Crystals with the rock-salt structure that contain tellurium: band gap and mean nearest-neighbour distance

The following table contains calculated values of the band gap and mean nearest-neighbour distance for 7 crystals with the rock-salt structure that contain tellurium. The calculations were carried out in VASP 6.6.1 with MS2.

```
crystal  band gap (eV)  mean nearest-neighbour distance (Å)
SnTe               0.0                                3.143
PbTe               0.7                                3.227
YbTe               1.4                                3.129
HgTe               0.0                                2.997
SrTe               2.1                                3.348
LaTe               0.0                                3.214
BaTe               1.9                                3.516
```

For most entries, a larger mean nearest-neighbour distance is accompanied by a larger band gap. LaTe and YbTe run against this tendency. Although LaTe has the larger mean nearest-neighbour distance (3.214 Å, compared with 3.129 Å for YbTe), its band gap of 0.0 eV is smaller than the 1.4 eV of YbTe. The largest mean nearest-neighbour distance in the table is found for BaTe (3.516 Å), the smallest for HgTe (2.997 Å). The mean nearest-neighbour distance is nearly the same for SnTe and YbTe, at 3.143 Å and 3.129 Å. Their band gap, however, is 0.0 eV and 1.4 eV.